**Maximum atomic spin moments of crystals of three elements**

For this exercise I calculated the maximum atomic spin moments of 7 crystals of three elements with r2SCAN+D3(BJ), running VASP 6.6.1, and collected the results in the table below. Before these calculations, I relaxed the crystal structures with a different method, PBEsol. The mean atomic mass column is taken from the formula, not from the calculations.

| crystal | max. spin moment of an atom (μB) | mean atomic mass (u) |
|---|---|---|
| Cu2NCl (P-6m2) | 0.584 | 44.1 |
| Ce2SO2 (P-3m1) | 0.890 | 68.9 |
| Sm2TeS2 (P-3m1) | 5.050 | 98.5 |
| SmAuSn (P6_3mc) | 5.234 | 155.3 |
| EuZnGe (Immm) | 6.469 | 96.7 |
| EuZnSn (Immm) | 6.523 | 112.0 |
| Eu2TeS (P4/mmm) | 6.534 | 115.9 |

Crystals with a higher mean atomic mass mostly have a larger maximum atomic spin moment as well. There are exceptions, such as SmAuSn and EuZnSn: SmAuSn has the higher mean atomic mass (155.3 u against 112.0 u), yet its maximum atomic spin moment is smaller (5.234 μB against 6.523 μB).